**Summary of calculated ionisation energy and electron affinity in films with (100) faces**

This table covers 11 films with (100) faces. The ionisation energy and electron affinity shown for each were computed with r2SCAN, and the runs were done in VASP 6.6.1.

```
crystal         crystal structure             film  ionisation energy (eV)  electron affinity (eV)
SiO2(100)                I4_1/amd            5.3 Å                   7.116                   2.268
LaCuSO(100)                P4/nmm            5.9 Å                   3.596                   2.507
Lu4S5O(100)                    C2           19.6 Å                   5.817                   2.917
GeSn(100)                    Pmna  4.3 Å, H-capped                   5.056                   3.323
ZnO(100)                 P4_2/mnm            5.5 Å                   5.429                   3.603
Cd3SeS2(100)                 Imm2            6.3 Å                   6.019                   3.957
AlInP2(100)                 P-4m2           10.0 Å                   5.545                   4.302
Ag2S3(100)                   Fdd2           15.0 Å                   5.473                   4.308
CdAg2SiS4(100)              I-42m           11.0 Å                   6.326                   4.920
Mg3Zn2O5(100)                C2/m           17.3 Å                   5.054                   5.035
HfSi4C5(100)                  I-4           14.1 Å                   5.204                   5.070
```

Knowing the ionisation energy of a crystal here tells you little about its electron affinity. The crystals GeSn(100) and Mg3Zn2O5(100) have nearly the same ionisation energy, 5.056 eV and 5.054 eV, but clearly different values of electron affinity, 3.323 eV and 5.035 eV.